**The electron affinity, ionisation energy and band gap of films that contain aluminium from calculation**

Each row of the table is one of 10 films that contain aluminium. The columns give the electron affinity, ionisation energy and band gap. All entries were obtained with PBE in GPAW. The calculations used structures relaxed earlier with PBEsol.

```json
[
  {"crystal": "AlInAsP(010)", "crystal structure": "Pm", "film": "6.1 Å", "electron affinity (eV)": 4.7, "ionisation energy (eV)": 5.17, "band gap (eV)": 0.44},
  {"crystal": "Al2SbAs(11-20)", "crystal structure": "R3m", "film": "10.5 Å", "electron affinity (eV)": 4.5, "ionisation energy (eV)": 4.97, "band gap (eV)": 0.48},
  {"crystal": "Al5As4P(100)", "crystal structure": "I-4", "film": "17.8 Å", "electron affinity (eV)": 4.4, "ionisation energy (eV)": 4.80, "band gap (eV)": 0.42},
  {"crystal": "Al2AsP(010)", "crystal structure": "Pmc2_1", "film": "20.4 Å", "electron affinity (eV)": 4.0, "ionisation energy (eV)": 5.35, "band gap (eV)": 1.39},
  {"crystal": "Al3In2P5(100)", "crystal structure": "Imm2", "film": "4.0 Å", "electron affinity (eV)": 3.7, "ionisation energy (eV)": 5.79, "band gap (eV)": 2.12},
  {"crystal": "GaAlN2(11-20)", "crystal structure": "R3m", "film": "9.4 Å", "electron affinity (eV)": 3.6, "ionisation energy (eV)": 5.70, "band gap (eV)": 2.12},
  {"crystal": "AlGaO3(100)", "crystal structure": "C2/m", "film": "17.5 Å", "electron affinity (eV)": 3.6, "ionisation energy (eV)": 6.82, "band gap (eV)": 3.26},
  {"crystal": "Al3SbAsP(010)", "crystal structure": "Cm", "film": "4.1 Å", "electron affinity (eV)": 3.5, "ionisation energy (eV)": 5.38, "band gap (eV)": 1.84},
  {"crystal": "LiAlO2(11-20)", "crystal structure": "R-3m", "film": "8.4 Å", "electron affinity (eV)": 2.3, "ionisation energy (eV)": 5.79, "band gap (eV)": 3.54},
  {"crystal": "ScAl3O6(0001)", "crystal structure": "–", "film": "9 Å, Sc at the surface", "electron affinity (eV)": 1.1, "ionisation energy (eV)": 2.84, "band gap (eV)": 1.71}
]
```

The largest band gap in the table belongs to LiAlO2(11-20), with 3.54 eV. The smallest belongs to Al5As4P(100), with 0.42 eV. The band gap and the ionisation energy tend to rise together. This holds for most, though not necessarily all, entries. Compare ScAl3O6(0001) with AlInAsP(010). ScAl3O6(0001) has the larger band gap of the two, 1.71 eV against 0.44 eV. Its ionisation energy is still lower, 2.84 eV against 5.17 eV. This pair is an exception. The mean band gap is 0.91 eV for the 5 crystals that contain arsenic. For the rest it is 2.55 eV.